**Crystals that contain palladium: density of states at the Fermi level, formation energy and volume per atom**

Calculations with PBEsol in the unnamed code gave the density of states at the Fermi level, formation energy and volume per atom of 6 crystals that contain palladium, which are collected in this table. The column of mean atomic mass was derived from the formulas alone. Some of these crystals exist only on paper, and calculations of this kind could not show whether all of them can be made.

| crystal | DOS at the Fermi level (states/eV per atom) | formation energy (eV/atom) | mean atomic mass (u) | volume per atom (Å³) |
|---|---|---|---|---|
| Co3Pd3Mo2 (Pmmm) | 1.2 | 0.1058 | 86 | 12.94 |
| V2Pd3PtGe2 (Pm) | 0.8 | -0.3258 | 95 | 14.31 |
| PdPtSiGe (Pm) | 0.3 | -0.6064 | 101 | 15.37 |
| PdPtSiGe (Pmn2_1) | 0.3 | -0.6002 | 101 | 15.36 |
| Pd3PtGe2Sn2 (Pm) | 0.2 | -0.5430 | 112 | 17.47 |
| AuPdSb (P4/nmm) | 0.5 | -0.0979 | 142 | 20.56 |

The mean atomic mass tended to follow the volume per atom. Crystals whose volume per atom was larger generally showed a higher mean atomic mass. The calculated volume per atom was largest for AuPdSb (20.56 Å³) and smallest for Co3Pd3Mo2 (12.94 Å³).